# Crystals of space group I4/mmm: density of states near the Fermi level, maximum zone-centre phonon frequency without LO shift and formation energy

The table lists 8 crystals of space group I4/mmm with their density of states near the Fermi level, maximum zone-centre phonon frequency without LO shift and formation energy. We calculate all values with HSE06 in the unnamed code.

```
crystal     DOS within 0.2 eV of the Fermi level (states/eV per atom)  max. phonon at Γ, no LO shift (cm⁻¹)  formation energy (eV/atom)
Ta2Ru                                                            0.58                                215.95                     -0.4368
AlCu5Hg2                                                         0.23                                277.65                     -0.0394
Tl4Bi3Sb                                                         0.46                                 79.04                      0.0386
Ag3Pt                                                            0.23                                174.64                     -0.0144
Al4Co2CuRu                                                       0.17                                400.49                     -0.5175
NbPt2                                                            0.35                                177.16                     -0.8528
Ti3C2N                                                           0.19                                693.07                     -1.3362
Ta2Mo3                                                           0.44                                276.16                     -0.2191
```

At the top of the formation energy scale stands Tl4Bi3Sb, with 0.0386 eV/atom. At the bottom stands Ti3C2N, with -1.3362 eV/atom. The table shows a trend. The formation energy is usually lower in crystals whose maximum zone-centre phonon frequency without LO shift is higher. An exception is AlCu5Hg2 against NbPt2. Its maximum zone-centre phonon frequency without LO shift is higher (277.65 cm⁻¹ against 177.16 cm⁻¹), yet its formation energy is higher (-0.0394 eV/atom against -0.8528 eV/atom). A similar maximum zone-centre phonon frequency without LO shift does not mean a similar formation energy. Ag3Pt has 174.64 cm⁻¹ and NbPt2 has 177.16 cm⁻¹, but the formation energy is -0.0144 eV/atom for Ag3Pt and -0.8528 eV/atom for NbPt2.